Overview of crystals of four elements with calculated longitudinal speed of sound, density, Young's modulus and transverse speed of sound

This table gives calculated values, not measured ones: the longitudinal speed of sound, density, Young's modulus and transverse speed of sound of 11 crystals of four elements, obtained with GFN1-xTB in tblite 0.8.0.

| crystal | structure | longitudinal speed of sound (km/s) | density (g/cm³) | Young's modulus (GPa) | transverse speed of sound (km/s) |
|---|---|---|---|---|---|
| Al6GaBP8 | F-43m | 7.12 | 2.497 | 96.5 | 3.9 |
| Al5InAsP5 | R3 | 6.08 | 2.987 | 83.1 | 3.3 |
| Al3GaInP5 | R3m | 6.12 | 3.094 | 88.4 | 3.3 |
| Al7InAs3P5 | Cm | 5.79 | 3.219 | 80.9 | 3.1 |
| Al2Ga3InP6 | C2 | 5.88 | 3.463 | 93.1 | 3.2 |
| Al2Ga2SbP3 | Amm2 | 5.53 | 3.702 | 86.2 | 3.0 |
| Al5InAs4P2 | Pmm2 | 5.18 | 3.805 | 68.4 | 2.6 |
| AlGa2In2P5 | C222 | 5.46 | 3.891 | 85.5 | 2.9 |
| AlGa4As4P | Cm | 4.61 | 4.556 | 76.5 | 2.6 |
| Ga2In2AsP3 | Cmm2 | 4.82 | 4.604 | 74.3 | 2.5 |
| Ga3InAs2P2 | Fmm2 | 4.80 | 4.715 | 81.8 | 2.6 |

Al5InAs4P2 marks the lower end of the Young's modulus values with 68.4 GPa, and Al6GaBP8 the upper end with 96.5 GPa. Ranking the crystals by Young's modulus and by transverse speed of sound gives broadly similar orders, with a higher Young's modulus usually meaning a higher transverse speed of sound. Counter to this tendency, the transverse speed of sound of Al2Ga2SbP3 (3.0 km/s) is lower than that of Al5InAsP5 (3.3 km/s), even though the Young's modulus of Al2Ga2SbP3 is higher (86.2 GPa vs 83.1 GPa). Likewise, AlGa2In2P5 reaches a higher Young's modulus than Al7InAs3P5, 85.5 GPa compared with 80.9 GPa, while its transverse speed of sound is lower, with 2.9 km/s for AlGa2In2P5 and 3.1 km/s for Al7InAs3P5. Averaged over the 6 crystals that contain arsenic, the Young's modulus is 77.5 GPa, compared with 89.9 GPa for the rest.